### Calculated mean nearest-neighbour distance and density of crystals that contain ruthenium

For 18 crystals that contain ruthenium we calculated the mean nearest-neighbour distance and density with MACE-MPA-0, running MACE 0.3.16, and the results are summarised below. The mean atomic mass is not a calculated result but follows from the formula.

```json
[
  {"crystal": "PdRuOs4", "structure": "Cmme", "mean atomic mass (u)": 161.4, "mean nearest-neighbour distance (Å)": 2.662, "density (g/cm³)": 17.978},
  {"crystal": "RuMo", "structure": "WC type", "mean atomic mass (u)": 98.5, "mean nearest-neighbour distance (Å)": 2.737, "density (g/cm³)": 10.986},
  {"crystal": "RuMo2", "structure": "CdI2 type", "mean atomic mass (u)": 97.7, "mean nearest-neighbour distance (Å)": 2.659, "density (g/cm³)": 10.721},
  {"crystal": "Ga3Ru5", "structure": "Cmmm", "mean atomic mass (u)": 89.3, "mean nearest-neighbour distance (Å)": 2.621, "density (g/cm³)": 10.514},
  {"crystal": "Ru4SiGe", "structure": "Pmn2_1", "mean atomic mass (u)": 84.2, "mean nearest-neighbour distance (Å)": 2.485, "density (g/cm³)": 10.267},
  {"crystal": "Nb3Co3Ru5Mo", "structure": "Pmm2", "mean atomic mass (u)": 88.1, "mean nearest-neighbour distance (Å)": 2.665, "density (g/cm³)": 10.239},
  {"crystal": "NiPdRu6Si4", "structure": "Pm", "mean atomic mass (u)": 73.7, "mean nearest-neighbour distance (Å)": 2.438, "density (g/cm³)": 9.407},
  {"crystal": "RuMoN2", "structure": "P6_3/mmc", "mean atomic mass (u)": 56.3, "mean nearest-neighbour distance (Å)": 2.142, "density (g/cm³)": 9.402},
  {"crystal": "Ti2Nb2CoRu3", "structure": "Fmmm", "mean atomic mass (u)": 80.5, "mean nearest-neighbour distance (Å)": 2.686, "density (g/cm³)": 8.901},
  {"crystal": "RuGe2", "structure": "I4/mmm", "mean atomic mass (u)": 82.1, "mean nearest-neighbour distance (Å)": 2.678, "density (g/cm³)": 8.888},
  {"crystal": "NiRuSiGe", "structure": "P2_1", "mean atomic mass (u)": 65.1, "mean nearest-neighbour distance (Å)": 2.388, "density (g/cm³)": 8.357},
  {"crystal": "Ir3RuSi8", "structure": "Cmmm", "mean atomic mass (u)": 75.2, "mean nearest-neighbour distance (Å)": 2.460, "density (g/cm³)": 7.995},
  {"crystal": "PdRuSi2", "structure": "Pmn2_1", "mean atomic mass (u)": 65.9, "mean nearest-neighbour distance (Å)": 2.422, "density (g/cm³)": 7.718},
  {"crystal": "RuO2", "structure": "fluorite", "mean atomic mass (u)": 44.4, "mean nearest-neighbour distance (Å)": 2.114, "density (g/cm³)": 7.600},
  {"crystal": "BaSrRuPbO6", "structure": "I-4", "mean atomic mass (u)": 62.9, "mean nearest-neighbour distance (Å)": 2.159, "density (g/cm³)": 6.831},
  {"crystal": "La3Ti2RuO9", "structure": "P4/mmm", "mean atomic mass (u)": 50.5, "mean nearest-neighbour distance (Å)": 2.113, "density (g/cm³)": 6.694},
  {"crystal": "Na4PtRuSb4", "structure": "C2/m", "mean atomic mass (u)": 87.5, "mean nearest-neighbour distance (Å)": 2.843, "density (g/cm³)": 5.636},
  {"crystal": "Fe3Ru3S8", "structure": "R-3m", "mean atomic mass (u)": 51.9, "mean nearest-neighbour distance (Å)": 2.189, "density (g/cm³)": 5.475}
]
```

In most cases a crystal with a higher mean atomic mass also has a larger mean nearest-neighbour distance. Compare PdRuOs4 and Na4PtRuSb4: 161.4 u against 87.5 u for the mean atomic mass, but 2.662 Å against 2.843 Å for the mean nearest-neighbour distance, so the mean nearest-neighbour distance of PdRuOs4 is smaller despite its higher mean atomic mass. The mean nearest-neighbour distance ranges from 2.113 Å for La3Ti2RuO9 to 2.843 Å for Na4PtRuSb4.